The following table gives the calculated defect formation energy and maximum shift of a host atom for each of 18 point defects in crystals that contain boron. All values were obtained with PET-OMAD-S in UPET 0.3.1.

| crystal | crystal structure | defect | defect formation energy (eV) | max. shift of a host atom (Å) |
|---|---|---|---|---|
| LiB2C4 | Cmmm | Li vacancy, cell of 27 atoms | 2.1 | 0.02 |
| HfTiB4 | P6/mmm | Ti vacancy, cell of 23 atoms | 5.3 | 0.02 |
| MgAlB4 | Immm | Al vacancy, cell of 23 atoms | 1.8 | 0.04 |
| ScNbB2 | Pmc2_1 | Sc-on-Nb antisite, cell of 32 atoms | 0.6 | 0.04 |
| CoNi2B3 | Amm2 | B vacancy (site 3 of 4), cell of 35 atoms | 0.2 | 0.06 |
| Nb4BP2C | P-3m1 | C vacancy, cell of 31 atoms | 1.4 | 0.06 |
| Mo3B2 | P4/mbm | Mo vacancy (6-fold site), cell of 29 atoms | 2.8 | 0.07 |
| CaRh2B2 | Fddd | Ca vacancy, cell of 29 atoms | 3.3 | 0.08 |
| TiW2B6 | R-3m | W vacancy, cell of 35 atoms | −0.3 | 0.09 |
| B | R-3m | B vacancy (7-fold site), cell of 47 atoms | 3.0 | 0.14 |
| TiWBSe | P-6m2 | W vacancy, cell of 31 atoms | 1.4 | 0.14 |
| AlBSbAs | P1 | As-on-Sb antisite (next to 2 Al and 2 B), cell of 48 atoms | −0.5 | 0.16 |
| VB2 | P6/mmm | N interstitial, cell of 25 atoms | 4.3 | 0.19 |
| BaIr2B2 | I4/mmm | Ba vacancy, cell of 24 atoms | 2.5 | 0.21 |
| GaB2As2N | P3m1 | B-on-Ga antisite, cell of 54 atoms | 1.5 | 0.31 |
| AlBSbP | Pmm2 | B-on-P antisite, cell of 32 atoms | 0.5 | 0.42 |
| LaB6 | Pm-3m | La interstitial, cell of 29 atoms | 7.3 | 0.57 |
| InBP2 | R3m | P interstitial, cell of 29 atoms | −0.1 | 1.85 |

For these crystals, knowing the defect formation energy tells us little about the maximum shift of a host atom. For the 3 crystals that contain phosphorus, the mean maximum shift of a host atom amounts to 0.78 Å, compared with 0.14 Å for the remainder of the table. Here the defects are neutral, and the atoms added or removed are exchanged with the pure elements.